## Calculated maximum shift of a host atom, outward shift of the neighbours and maximum gap near the Fermi level of antimony vacancies

Below are maximum shift of a host atom, outward shift of the neighbours and maximum gap near the Fermi level for 19 antimony vacancies, as obtained from calculations with r2SCAN in the unnamed plane-wave code.

```
crystal      crystal structure                                                defect  max. shift of a host atom (Å)  mean outward shift of neighbours (Å)  max. gap near the Fermi level (eV)
Bi2Sb4Te9                    –     Sb vacancy (site 1 of 4), sheet, cell of 29 atoms                            0.3                                 -0.02                                0.88
FeSbO4                   I-4m2                          Sb vacancy, cell of 35 atoms                            0.6                                  0.22                                0.33
In3Sb2As                  Imm2                          Sb vacancy, cell of 29 atoms                            0.7                                 -0.16                                0.46
NaSb                    P2_1/c            Sb vacancy (site 2 of 2), cell of 31 atoms                            0.3                                 -0.06                                0.55
Sr2GaSbO6                 I4/m                          Sb vacancy, cell of 39 atoms                            0.2                                  0.07                                2.46
Tl3SbS3                    R3m                          Sb vacancy, cell of 27 atoms                            1.2                                  1.08                                0.44
Al3Sb2P                   Imm2                          Sb vacancy, cell of 29 atoms                            0.7                                 -0.23                                0.78
Al4GaSb5                  Imm2  Sb vacancy (next to 3 Al and 1 Ga), cell of 49 atoms                            0.6                                 -0.41                                0.24
SrSb2O6                  P-31m                          Sb vacancy, cell of 26 atoms                            0.3                                  0.15                                2.11
Ga6Sb2AsP3                  C2                          Sb vacancy, cell of 47 atoms                            0.7                                 -0.49                                0.75
GaSb               zinc blende                          Sb vacancy, cell of 31 atoms                            0.6                                 -0.15                                0.26
NiSbO3                      R3            Sb vacancy (site 2 of 2), cell of 39 atoms                            0.3                                  0.00                                1.31
Al3In4Sb7                   Cm            Sb vacancy (site 3 of 7), cell of 41 atoms                            3.0                                 -0.66                                0.53
PbSb2S3O3                   Cm                          Sb vacancy, cell of 26 atoms                            1.6                                  0.52                                0.77
NbSbO4                  Pna2_1                          Sb vacancy, cell of 47 atoms                            1.0                                  0.22                                1.79
K2NbSbO6                  Pmm2                          Sb vacancy, cell of 39 atoms                            0.2                                  0.10                                1.46
ScNiSb            half-Heusler                          Sb vacancy, cell of 47 atoms                            0.1                                  0.13                                0.22
Mg3Sb2                   P-3m1                          Sb vacancy, cell of 44 atoms                            0.4                                 -0.07                                0.66
Al2Ga3Sb4As               Imm2            Sb vacancy (site 1 of 4), cell of 49 atoms                            0.7                                 -0.17                                0.66
```

In this table, maximum gap near the Fermi level and outward shift of the neighbours appear unrelated.